## Computed lattice parameter c and basal-plane Drude plasma energy, crystals of space group R-3m that contain molybdenum

For 9 crystals of space group R-3m that contain molybdenum I calculated the lattice parameter c and basal-plane Drude plasma energy with r2SCAN, using the unnamed code. The results are in the table.

| crystal | c (Å) | basal-plane Drude plasma energy (eV) |
|---|---|---|
| RuMo | 13.4346 | 9.29 |
| W3Mo2 | 13.6858 | 7.70 |
| W4Mo | 13.7020 | 7.54 |
| Ti3Mo2 | 13.8936 | 3.54 |
| Nb2Mo3 | 13.9619 | 7.07 |
| Ta2Mo3 | 14.0157 | 6.48 |
| VMoC2 | 14.7618 | 6.78 |
| ZrMoSi2 | 17.9366 | 4.23 |
| MoB2 | 20.8852 | 5.55 |

Sorting by lattice parameter c roughly reverses the order by basal-plane Drude plasma energy, since larger lattice parameters c tend to come with lower basal-plane Drude plasma energies. One pair that does not fit is VMoC2 (lattice parameter c 14.7618 Å, basal-plane Drude plasma energy 6.78 eV) and Ti3Mo2 (lattice parameter c 13.8936 Å, basal-plane Drude plasma energy 3.54 eV). The lattice parameter c of VMoC2 is larger, and still its basal-plane Drude plasma energy is higher.